## Worked example: mean nearest-neighbour distances of crystals of space group Fd-3m

The mean nearest-neighbour distances of 9 crystals of space group Fd-3m appear in the table that follows. They come from calculations with EAM, carried out in LAMMPS. The mean atomic mass listed here is fixed by the formula and is not part of the computed data.

| crystal | mean nearest-neighbour distance (Å) | mean atomic mass (u) |
|---|---|---|
| MgAl | 3.009 | 25.6 |
| AlCu | 2.732 | 45.3 |
| FeNi | 2.462 | 57.3 |
| FeCo | 2.518 | 57.4 |
| Co | 2.456 | 58.9 |
| Cu | 2.518 | 63.5 |
| Nb | 2.895 | 92.9 |
| Pd | 2.691 | 106.4 |
| TaW | 2.792 | 182.4 |

The mean nearest-neighbour distance is largest for MgAl (3.009 Å) and smallest for Co (2.456 Å). Setting the mean atomic mass against the mean nearest-neighbour distance, we find no consistent pattern in these crystals.